For 9 films that contain tin, we calculated the mean nearest-neighbour distance, electron affinity and band gap with r2SCAN+D3(BJ), using the unnamed plane-wave code, and the results are collected in the table below.

```
crystal	crystal structure	film	mean nearest-neighbour distance (Å)	electron affinity (eV)	band gap (eV)
BeSnP2(110)	I-42d	9.5 Å	2.2351	4.72	0.73
Sr2SnO4(110)	Cmce	10.4 Å	2.1357	2.57	2.74
SiGeSnN4(010)	P2_1/m	7.8 Å	1.7695	5.38	0.48
Li2SnF6(10-10)	P-31m	8.7 Å	1.9344	2.80	6.54
SnO2(110)	rutile	10.2 Å	2.0150	6.23	1.34
Zn2GeSnAs4(100)	I-4	8.6 Å	2.4401	4.81	0.29
Sr2HfSnO6(100)	I4/m	5.6 Å	2.0787	2.06	3.56
Ag2SnSeS2(100)	Cmc2_1	12.2 Å	2.4327	4.39	1.21
Mg2SnS3(10-10)	P-3m1	6.6 Å	2.4265	3.44	2.54
```

The values of the band gap span from 0.29 eV, found for Zn2GeSnAs4(100), to 6.54 eV, found for Li2SnF6(10-10). There is a broad tendency for the electron affinity to be smaller in crystals whose band gap is larger. An exception is SnO2(110): its band gap is larger than that of BeSnP2(110) (1.34 eV against 0.73 eV), yet its electron affinity is larger (6.23 eV against 4.72 eV).